**Calculated band gap, mean nearest-neighbour distance and effective electron mass of crystals that contain silver**

Included here are 11 crystals that contain silver, each with its band gap, mean nearest-neighbour distance and effective electron mass. The calculations were carried out in VASP at the PBEsol level.

\begin{tabular}{lrrrr}
\hline
crystal & structure & band gap (eV) & mean nearest-neighbour distance (Å) & electron mass (mₑ) \\
\hline
Cs2AgBiIBr5 & I4mm & 0.95 & 3.021 & 0.263 \\
Cs2TiAg2Te4 & P4\_2/mcm & 0.88 & 2.930 & 0.874 \\
Li3AgBr4 & R-3m & 2.88 & 2.735 & 0.349 \\
Ag5BiS4 & Cmc2\_1 & 0.47 & 2.488 & 0.178 \\
CuAgSb2S4 & Pmn2\_1 & 0.85 & 2.374 & 0.570 \\
Ba2ZrHfAg4O8 & P-1 & 2.05 & 2.102 & 0.522 \\
Rb2NaTi2AgO6 & C2 & 2.33 & 2.081 & 0.909 \\
ScAl5Ag6O12 & P-31m & 1.61 & 1.969 & 0.495 \\
AgIO3 & P6\_3 & 2.01 & 1.959 & 0.908 \\
ZnAg2C4S4N4 & C2/c & 3.02 & 1.527 & 1.221 \\
Li3AgC2O6 & P1 & 2.50 & 1.517 & 1.166 \\
\hline
\end{tabular}

Crystals with a larger mean nearest-neighbour distance generally have a smaller effective electron mass, although the pattern is not without exceptions. One counter-example is Cs2TiAg2Te4, whose mean nearest-neighbour distance of 2.930 Å is larger than the 1.969 Å of ScAl5Ag6O12. Even so, its effective electron mass is larger, at 0.874 mₑ compared with 0.495 mₑ. The values of effective electron mass span from 0.178 mₑ (Ag5BiS4) up to 1.221 mₑ (ZnAg2C4S4N4).

As is usual for PBEsol, the calculated band gaps here are likely to be smaller than measured values.